# Calculated values of band gap and formation energy for crystals of space group Amm2 that contain oxygen

In the table that follows, 10 crystals of space group Amm2 that contain oxygen are listed together with their band gap and formation energy. These values were not measured but calculated, with PBE in SIESTA.

| crystal | band gap (eV) | formation energy (eV/atom) |
|---|---|---|
| TaPb2BiO6 | 1.73 | -1.778 |
| Ba2HfTiO6 | 2.80 | -3.337 |
| Ba2ZrTiO6 | 2.74 | -3.308 |
| ZrGa2WO8 | 3.19 | -2.111 |
| MgNb2SnO8 | 1.86 | -2.204 |
| CsLiTa2O6 | 2.66 | -2.600 |
| SrCaIr2O6 | 0.00 | -1.730 |
| MgTa2SnO8 | 2.07 | -2.303 |
| Zn4Se3O | 0.00 | -0.736 |
| MgV2SnO8 | 0.84 | -1.989 |

The band gap and the formation energy largely ran against each other: a larger band gap usually came with a lower formation energy. This did not hold for ZrGa2WO8 and CsLiTa2O6. The band gap of ZrGa2WO8 was larger (3.19 eV against 2.66 eV), while its formation energy was higher (-2.111 eV/atom against -2.600 eV/atom).